Point defects in crystals that contain silicon: gap between filled and empty levels and maximum atomic spin moment

The gap between filled and empty levels and maximum atomic spin moment shown here for 8 point defects in crystals that contain silicon come from optB88-vdW calculations run in SIESTA 5.4.2. Structures used here come from an earlier relaxation with PBEsol.

```
crystal    crystal structure                                      defect  gap between filled and empty levels (eV)  max. spin moment of an atom (μB)
In2SiGeO7                 Cm                                      25% Mg                                     0.000                               0.2
Sc2ZnSiO6             P2_1/c         Si-on-Zn antisite, cell of 40 atoms                                     0.000                               0.2
Si3Ge3N8                  C2  Ge vacancy (site 1 of 2), cell of 27 atoms                                     0.000                               0.6
Si3N4                 P6_3/m   N vacancy (site 1 of 2), cell of 41 atoms                                     0.000                               0.2
Y2Si2O7                 C2/m                  In-doped, cell of 33 atoms                                     0.066                               0.4
Si2Ge3Sn                Imm2                   V-doped, cell of 30 atoms                                     0.200                               1.3
Si2GeSnO8                 C2                  Fe-doped, cell of 48 atoms                                     0.735                               3.0
SiO2                      P1                   F-doped, cell of 24 atoms                                     1.737                               0.7
```

The table shows a tendency for a larger maximum atomic spin moment to go along with a larger gap between filled and empty levels. Against the tendency, the Ge vacancy in Si3Ge3N8 has a larger maximum atomic spin moment than In-doped Y2Si2O7 (0.6 μB against 0.4 μB) and still a gap between filled and empty levels that is smaller, 0.000 eV against 0.066 eV.